# Computed electron affinity, ionisation energy and band gap for a set of films with (110) faces

Here you find 12 films with (110) faces with their electron affinity, ionisation energy and band gap, each calculated with PBE0@PBE in GPAW. A separate PBEsol relaxation fixed the crystal structures before this step.

```
crystal	crystal structure	film	electron affinity (eV)	ionisation energy (eV)	band gap (eV)
RbBr(110)	rock salt	9.7 Å	1.11	6.808	5.7
ZrHfO4(110)	I4_1/a	3.6 Å	1.34	7.640	6.3
SiC(110)	zinc blende	6.2 Å, H-capped	2.07	6.154	4.1
Ta2O5(110)	Cmmm	3.7 Å	2.91	8.353	5.4
Pb3Te2Se(110)	I4/mmm	12.7 Å	3.12	5.062	1.9
CdSe(110)	zinc blende	4.3 Å	3.20	6.647	3.4
ZnSe(110)	zinc blende	12.0 Å	3.28	6.747	3.5
MgCdSe2(110)	I-42d	10.6 Å	3.45	6.974	3.5
GaInP2(110)	Pmn2_1	3.6 Å	3.87	5.362	1.5
BAs(110)	zinc blende	13.5 Å	4.07	5.786	1.7
Cs2PtBr6(110)	Fm-3m	7.5 Å	4.18	7.649	3.5
AlP(110)	zinc blende	5.8 Å	4.70	6.415	1.7
```

You can see a tendency for the band gap to be smaller where the electron affinity is larger. Compare MgCdSe2(110) and Pb3Te2Se(110): the electron affinity is 3.45 eV for MgCdSe2(110) and 3.12 eV for Pb3Te2Se(110), while the band gap is 3.5 eV and 1.9 eV. So MgCdSe2(110) has the larger electron affinity but a larger band gap.

You find a further exception in Cs2PtBr6(110) and CdSe(110). Although Cs2PtBr6(110) has the larger electron affinity, 4.18 eV compared with 3.20 eV for CdSe(110), its band gap of 3.5 eV is larger than the 3.4 eV of CdSe(110). Of all entries, ZrHfO4(110) shows the largest band gap (6.3 eV) and GaInP2(110) the smallest (1.5 eV).